### Calculated defect formation energy, maximum shift of a host atom and outward shift of the neighbours of hydrogen vacancies in crystals that contain hydrogen

All entries in the table come from PET-OMat-S calculations in UPET 0.3.1 and give the defect formation energy, maximum shift of a host atom and outward shift of the neighbours of 13 hydrogen vacancies in crystals that contain hydrogen.

```
crystal  crystal structure                                                    defect  defect formation energy (eV)  max. shift of a host atom (Å)  mean outward shift of neighbours (Å)
TiH              rock salt                               H vacancy, cell of 53 atoms                           0.7                            0.0                                −0.028
LaH2              fluorite                               H vacancy, cell of 47 atoms                           1.3                            0.0                                 0.030
NiH              rock salt                               H vacancy, cell of 31 atoms                           0.2                            0.0                                −0.012
HfH2                I4/mmm                               H vacancy, cell of 23 atoms                           0.7                            0.0                                −0.027
Sr2H3I               P-3m1                H vacancy (12-fold site), cell of 23 atoms                           0.9                            0.1                                −0.021
LiH              rock salt                               H vacancy, cell of 53 atoms                           0.4                            0.1                                 0.097
RbH              rock salt                               H vacancy, cell of 31 atoms                           0.9                            0.1                                 0.105
CsH              CsCl type                               H vacancy, cell of 31 atoms                           0.7                            0.1                                 0.112
CaMgH4              P2_1/m                 H vacancy (site 3 of 4), cell of 23 atoms                           1.4                            0.2                                −0.182
CaMg3H8               Immm  H vacancy (next to 1 Ca, 1 H and 2 Mg), cell of 23 atoms                           1.4                            0.2                                 0.006
CeY2H9               P-3m1  H vacancy (next to 1 Ce, 10 H and 3 Y), cell of 35 atoms                           0.0                            0.9                                −0.213
CsKHCl                P4mm                               H vacancy, cell of 31 atoms                           0.6                            0.9                                 0.946
LiH2N                  I-4                 H vacancy (site 2 of 2), cell of 31 atoms                           2.5                            1.1                                 0.032
```

The table shows no clear relation between outward shift of the neighbours and maximum shift of a host atom. The H vacancy in CeY2H9 sits at the bottom of the outward shift of the neighbours range with −0.213 Å, and the H vacancy in CsKHCl at the top with 0.946 Å.

All defects are treated as neutral. Their energies are given for exchange of atoms with the pure elements.